# Point defects in crystals that contain germanium compared by maximum atomic spin moment, defect formation energy and maximum gap near the Fermi level

We calculated the maximum atomic spin moment, defect formation energy and maximum gap near the Fermi level of 8 point defects in crystals that contain germanium with PBE in VASP, and the table summarizes the results.

```
crystal     crystal structure                                               defect  max. spin moment of an atom (μB)  defect formation energy (eV)  max. gap near the Fermi level (eV)
La3CuGeSe7               P6_3    Cu-on-Se antisite (site 1 of 3), cell of 24 atoms                               0.1                         2.974                                0.83
Zr3Ge3N8                   R3  N vacancy (next to 1 Ge and 2 Zr), cell of 27 atoms                               0.2                         2.172                                0.97
Si5GeN8                   I-4                     N interstitial, cell of 29 atoms                               0.3                         4.402                                1.23
MgZnGe2O6              Pmc2_1                         Mg vacancy, cell of 39 atoms                               0.3                         8.319                                1.99
MgGeO3                   C2/m                         Mg vacancy, cell of 29 atoms                               0.4                         9.550                                2.48
Mg4SiGeO8                Ima2           Mg vacancy (site 3 of 4), cell of 27 atoms                               0.4                         8.456                                3.23
Si2GeN4                 I-42d                         Si vacancy, cell of 27 atoms                               0.5                        10.207                                2.30
SiGeO4                   P2/c                         Ge vacancy, cell of 23 atoms                               0.5                         9.814                                2.66
```

The maximum gap near the Fermi level is largest for the Mg vacancy in Mg4SiGeO8 (3.23 eV) and smallest for the Cu-on-Se antisite in La3CuGeSe7 (0.83 eV). Crystals with a larger maximum atomic spin moment mostly have a larger maximum gap near the Fermi level as well, though this is a tendency and not a strict rule. Compare the Si vacancy in Si2GeN4 with the Mg vacancy in Mg4SiGeO8. Although the Si vacancy in Si2GeN4 has the larger maximum atomic spin moment (0.5 μB versus 0.4 μB), its maximum gap near the Fermi level of 2.30 eV is smaller than the 3.23 eV of the Mg vacancy in Mg4SiGeO8. The 4 crystals that contain oxygen have a mean maximum gap near the Fermi level of 2.59 eV, compared with 1.33 eV for the others. We treat only neutral defects, and the defect energies assume that atoms are exchanged with the pure elements.